Table: distance to the site's neighbours and gap between filled and empty levels of germanium-doped crystals

For 9 germanium-doped crystals, the distance to the site's neighbours and gap between filled and empty levels were calculated with HSE06 using the unnamed code. The results are tabulated below.

| crystal | crystal structure | defect | mean distance to neighbours (Å) | gap between filled and empty levels (eV) |
|---|---|---|---|---|
| CuSbS2 | Pnma | Ge-doped, cell of 32 atoms | 2.58 | 0.08 |
| SnS2 | Fd-3m | Ge-doped, cell of 48 atoms | 2.43 | 2.02 |
| Sr2ZnSb2 | Ibam | Ge-doped, cell of 30 atoms | 2.55 | 0.00 |
| ScSiSe3 | – | Ge-doped, sheet, cell of 40 atoms | 2.35 | 2.15 |
| Mg2InPN4 | Pmn2_1 | Ge-doped, cell of 64 atoms | 1.89 | 0.71 |
| In2Ag2Se3S | C2 | Ge-doped, cell of 32 atoms | 2.49 | 0.00 |
| Ga2TeSe2 | I4_1md | Ge-doped, cell of 40 atoms | 2.61 | 0.68 |
| Cu2HgSiTe4 | I-42m | Ge-doped, cell of 40 atoms | 2.62 | 0.82 |
| GaCuO2 | Pna2_1 | Ge-doped, cell of 32 atoms | 1.78 | 0.00 |

The distance to the site's neighbours and the gap between filled and empty levels did not follow each other in any clear way here.